# Computed formation energy, bulk modulus, elastic constant C33 and elastic constant C13 for crystals that contain aluminium

The table lists the formation energy, bulk modulus, elastic constant C33 and elastic constant C13 of 8 crystals that contain aluminium, calculated with PBEsol in the unnamed plane-wave code.

| crystal | formation energy (eV/atom) | bulk modulus (GPa) | C33 (GPa) | C13 (GPa) |
|---|---|---|---|---|
| YAlN2 (P4/mmm) | -1.136 | 186 | 364.4 | 101.8 |
| Al2PtIr (P4/mmm) | -0.936 | 222 | 271.9 | 182.3 |
| AlGa2In2N5 (I-4m2) | -0.473 | 167 | 230.4 | 136.0 |
| Al2BiP (R3m) | -0.112 | 58 | 117.9 | 31.3 |
| AlIrO4 (I4_1md) | -1.778 | 252 | 482.1 | 167.7 |
| Al3GaInSb5 (R3m) | -0.096 | 51 | 99.0 | 27.6 |
| Zn2AlCuTe4 (I-42m) | -0.346 | 54 | 75.1 | 43.3 |
| Al5CoRu4 (P4/mmm) | -0.623 | 213 | 336.0 | 154.2 |

With -0.096 eV/atom, Al3GaInSb5 has the highest formation energy of all entries, whereas the formation energy of AlIrO4, -1.778 eV/atom, is the lowest. Elastic constant C33 and formation energy are negatively correlated in this set: crystals whose elastic constant C33 is higher mostly have a lower formation energy. This does not apply to every pair. Al2BiP has a higher elastic constant C33 than Zn2AlCuTe4 (117.9 GPa and 75.1 GPa) and nevertheless a higher formation energy (-0.112 eV/atom and -0.346 eV/atom).